For 8 crystals of space group P-3m1 that contain nitrogen, the table gives the mean nearest-neighbour distance, density and lattice parameter c as calculated in the unnamed code at the r2SCAN+D3(BJ) level. The mean atomic mass is not a calculated result. It follows directly from the formula.

```json
[
  {"crystal": "MgZn2N2", "mean atomic mass (u)": 36.62, "mean nearest-neighbour distance (Å)": 2.07, "density (g/cm³)": 5.7, "c (Å)": 5.6825},
  {"crystal": "WMoN2", "mean atomic mass (u)": 76.95, "mean nearest-neighbour distance (Å)": 2.17, "density (g/cm³)": 12.9, "c (Å)": 5.7211},
  {"crystal": "ZrMoN2", "mean atomic mass (u)": 53.80, "mean nearest-neighbour distance (Å)": 2.22, "density (g/cm³)": 8.2, "c (Å)": 5.8071},
  {"crystal": "Ti3CN2", "mean atomic mass (u)": 30.60, "mean nearest-neighbour distance (Å)": 2.11, "density (g/cm³)": 5.3, "c (Å)": 7.3523},
  {"crystal": "Sc2VN3", "mean atomic mass (u)": 30.48, "mean nearest-neighbour distance (Å)": 2.15, "density (g/cm³)": 5.0, "c (Å)": 7.5035},
  {"crystal": "Sc2InN3", "mean atomic mass (u)": 41.13, "mean nearest-neighbour distance (Å)": 2.25, "density (g/cm³)": 5.9, "c (Å)": 7.7896},
  {"crystal": "Hf3CN2", "mean atomic mass (u)": 95.92, "mean nearest-neighbour distance (Å)": 2.26, "density (g/cm³)": 13.5, "c (Å)": 7.8694},
  {"crystal": "Zr3CN2", "mean atomic mass (u)": 52.28, "mean nearest-neighbour distance (Å)": 2.29, "density (g/cm³)": 7.1, "c (Å)": 7.9770}
]
```

Sorted by mean atomic mass, the crystals stand in exactly the same order as sorted by density. In the series Ti3CN2 5.3 g/cm³, Zr3CN2 7.1 g/cm³, Hf3CN2 13.5 g/cm³, one element moves down its group and the density rises at each step. Of all entries, Hf3CN2 has the highest density (13.5 g/cm³) and Sc2VN3 the lowest density (5.0 g/cm³).